Crystals of space group P6_3/mmc: computed static permittivity and minimum direct gap

This memo covers 9 crystals of space group P6_3/mmc. For each one the table gives static permittivity and minimum direct gap, as calculated with r2SCAN in the unnamed plane-wave code.

| crystal | static relative permittivity | minimum direct gap (eV) |
|---|---|---|
| YAuO2 | 11.1 | 3.066 |
| AlAgS2 | 9.4 | 2.257 |
| GaInO3 | 11.8 | 2.460 |
| NaTaO2 | 10.2 | 1.922 |
| LaCuO2 | 12.2 | 2.760 |
| MgS2 | 8.4 | 1.391 |
| Al11InO17 | 14.5 | 4.110 |
| AlCuSe2 | 9.9 | 1.534 |
| AlCuS2 | 9.2 | 1.958 |

The minimum direct gap is largest for Al11InO17, at 4.110 eV, and smallest for MgS2, at 1.391 eV. Sorting by static permittivity mostly sorts by minimum direct gap as well: crystals with a higher static permittivity generally show a larger minimum direct gap. NaTaO2 and AlAgS2 are a case where it does not hold. NaTaO2 has 10.2 for static permittivity and AlAgS2 has 9.4, yet the minimum direct gap of NaTaO2 is smaller, at 1.922 eV against 2.257 eV. AlCuSe2 and AlCuS2 do not follow the trend either. The static permittivity of AlCuSe2 is higher (9.9 versus 9.2), while its minimum direct gap is smaller (1.534 eV versus 1.958 eV for AlCuS2). If we split the table, the 5 crystals that contain oxygen come to 2.864 eV on average for minimum direct gap, and the remaining ones to 1.785 eV.